Change in volume per atom and distance to the site's neighbours for a set of zinc-doped crystals

The change in volume per atom and distance to the site's neighbours given here for 16 zinc-doped crystals are calculated values, obtained with PET-OMAD-S in UPET 0.3.1.

| crystal | crystal structure | defect | change in volume (%) | mean distance to neighbours (Å) |
|---|---|---|---|---|
| Nb3In | Pm-3n | Zn-doped, cell of 32 atoms | -1.02 | 2.87 |
| Au5Sn | R32 | Zn-doped, cell of 24 atoms | -1.85 | 2.86 |
| Li4InAgSn2 | R-3m | Zn-doped, cell of 32 atoms | 0.01 | 2.81 |
| Re | hcp | Zn-doped, cell of 36 atoms | -0.27 | 2.76 |
| HgCdTe2 | Cm | Zn-doped, cell of 36 atoms | -1.12 | 2.66 |
| WSi2 | I4/mmm | Zn-doped, cell of 27 atoms | 0.90 | 2.66 |
| MgAl2 | I4_1/amd | Zn-doped, +1.5% biaxial strain in the (001) plane, cell of 24 atoms | -0.56 | 2.64 |
| InSb | zinc blende | Zn-doped, cell of 32 atoms | -1.37 | 2.64 |
| Al4CuIr | I422 | Zn-doped, cell of 24 atoms | 0.76 | 2.62 |
| CdS | rock salt | Zn-doped, cell of 32 atoms | -1.16 | 2.59 |
| AlInSbAs | P3m1 | Zn-doped, cell of 36 atoms | -1.72 | 2.50 |
| InCuSe2 | P-4m2 | Zn-doped, cell of 32 atoms | -1.82 | 2.46 |
| Al4Ga3As7 | R3m | Zn-doped, cell of 42 atoms | -0.01 | 2.44 |
| Ga6AsP5 | Cm | Zn-doped, cell of 36 atoms | -0.18 | 2.37 |
| AlGa5N6 | R3 | Zn-doped, cell of 24 atoms | 0.51 | 2.01 |
| AlGa2N3 | P6_3mc | Zn-doped, cell of 48 atoms | 0.29 | 2.00 |

With 2.87 Å, the distance to the site's neighbours of Zn-doped Nb3In is the largest in the table. That of Zn-doped AlGa2N3, 2.00 Å, is the smallest. In the present data, the distance to the site's neighbours and the change in volume per atom are not related in any evident way. A mean distance to the site's neighbours of 2.21 Å is found for the 4 crystals that contain gallium. The others average 2.67 Å. Zn-doped Al4CuIr and Zn-doped CdS are nearly alike in distance to the site's neighbours (2.62 Å and 2.59 Å) yet differ clearly in change in volume per atom (0.76 % and -1.16 %).